This table covers 17 crystals of space group P-4m2. For each crystal it gives bulk modulus, elastic constant C13 and transverse speed of sound, as calculated with MACE-MPA-0 in MACE.

```
crystal	bulk modulus (GPa)	C13 (GPa)	transverse speed of sound (km/s)
Cs2Sr2Br3Cl3	19	6	1.67
InAlSb2	46	38	2.04
ZrHfSn2O8	153	121	2.29
AlInAs2	64	54	2.39
Al2Ga2Sb3P	58	48	2.52
NbIr2Mo5	227	144	2.53
Zr2AlBiTe2	79	47	2.53
MnFeNi3Pt3	211	166	2.60
AlIn5P6	73	60	2.70
TiFeNi3Pt3	222	173	2.71
GaAlAs2	74	60	2.80
Fe3Co2Pd7	176	141	2.80
Ga3CuP2S2	73	58	2.83
Mg2Co3Cu3C2	160	100	3.03
Ga3BP2N2	93	73	3.33
Mn2Co3Ni3	178	138	3.44
Cr3Fe3Ni2N2	215	120	3.82
```

Crystals with a higher elastic constant C13 mostly have a higher bulk modulus as well. The rule has exceptions. Compare Fe3Co2Pd7 with Cr3Fe3Ni2N2. The elastic constant C13 of Fe3Co2Pd7 is higher: 141 GPa against 120 GPa. The bulk modulus of Fe3Co2Pd7 is lower: 176 GPa against 215 GPa. At 173 GPa, TiFeNi3Pt3 has the highest elastic constant C13 in the table. At the other end stands Cs2Sr2Br3Cl3, with 6 GPa.